## Nitrogen vacancies: defect formation energy and maximum gap near the Fermi level

Calculations with PBE in VASP gave the defect formation energy and maximum gap near the Fermi level of 12 nitrogen vacancies. The table shows the results.

| crystal | crystal structure | defect | defect formation energy (eV) | max. gap near the Fermi level (eV) |
|---|---|---|---|---|
| SiGe3Sn2N8 | R-3m | N vacancy (next to 2 Ge, 1 Si and 1 Sn), cell of 27 atoms | 1.551 | 1.457 |
| Ge3Sn3N8 | Pm | N vacancy (site 5 of 8), cell of 27 atoms | 1.899 | 0.542 |
| Sc3InN4 | Fmmm | N vacancy (site 1 of 3), cell of 31 atoms | 2.060 | 0.580 |
| YSc3In2N6 | Pmm2 | N vacancy (site 5 of 6), cell of 23 atoms | 2.137 | 0.480 |
| ScIn2N3 | Cmc2_1 | N vacancy (site 1 of 3), cell of 23 atoms | 2.217 | 1.110 |
| AlIn2N3 | P3m1 | N vacancy (site 2 of 6), cell of 47 atoms | 3.033 | 0.410 |
| GaAlN2 | P3m1 | N vacancy (site 4 of 6), cell of 47 atoms | 3.295 | 1.796 |
| ScAlN2 | P3m1 | N vacancy (site 7 of 8), cell of 47 atoms | 4.017 | 1.250 |
| Al5InN6 | Cm | N vacancy (site 5 of 6), cell of 35 atoms | 4.102 | 1.984 |
| Al2InN3 | Cm | N vacancy (site 5 of 6), cell of 35 atoms | 4.145 | 2.168 |
| Si3Ge2SnN8 | Pm | N vacancy (site 8 of 8), cell of 27 atoms | 5.066 | 1.536 |
| Al2GaN3 | P3m1 | N vacancy (site 5 of 6), cell of 47 atoms | 5.568 | 2.350 |

Crystals with a larger maximum gap near the Fermi level mostly have a higher defect formation energy as well. An exception is the N vacancy in SiGe3Sn2N8. Its maximum gap near the Fermi level of 1.457 eV is larger than the 0.410 eV of the N vacancy in AlIn2N3. Its defect formation energy of 1.551 eV is lower than the 3.033 eV of the N vacancy in AlIn2N3. We can split the table in two. The 6 crystals that contain aluminium average 1.660 eV in maximum gap near the Fermi level. The others average 0.951 eV.

Only neutral defects are considered. The energies are for atoms exchanged with the pure elements.